**Crystals that contain antimony and their minimum optical phonon frequency, bulk modulus and shear modulus**

The table lists minimum optical phonon frequency, bulk modulus and shear modulus for 7 crystals that contain antimony. All values were calculated with SevenNet-0+D3(BJ) in SevenNet.

| crystal | structure | min. optical phonon at Γ (cm⁻¹) | bulk modulus (GPa) | shear modulus (GPa) |
|---|---|---|---|---|
| Sb4Te3S3 | C2/m | −89 | 34 | 10.99 |
| TaSbBr8 | P2/m | −25 | 15 | 6.04 |
| ScSb3Te3Se3 | R3m | 15 | 41 | 11.24 |
| Sb2TeSe | P3m1 | 17 | 42 | 12.92 |
| BiSbTe2Se | P2_1/m | 30 | 39 | 11.38 |
| ScSbTeSe2 | R3m | 49 | 42 | 17.70 |
| AlGaSbP | I2_12_12_1 | 82 | 67 | 21.70 |

At the top of the range in minimum optical phonon frequency stands AlGaSbP with 82 cm⁻¹. At the bottom stands Sb4Te3S3 with −89 cm⁻¹. Crystals with a higher minimum optical phonon frequency mostly have a higher shear modulus as well. TaSbBr8 and Sb4Te3S3 go against this: TaSbBr8 has the higher minimum optical phonon frequency of the two (−25 cm⁻¹ against −89 cm⁻¹), yet its shear modulus is lower, 6.04 GPa against 10.99 GPa. The table gives the phonon frequencies. Imaginary frequencies are written with a minus sign, and their presence means this form of the structure is not stable.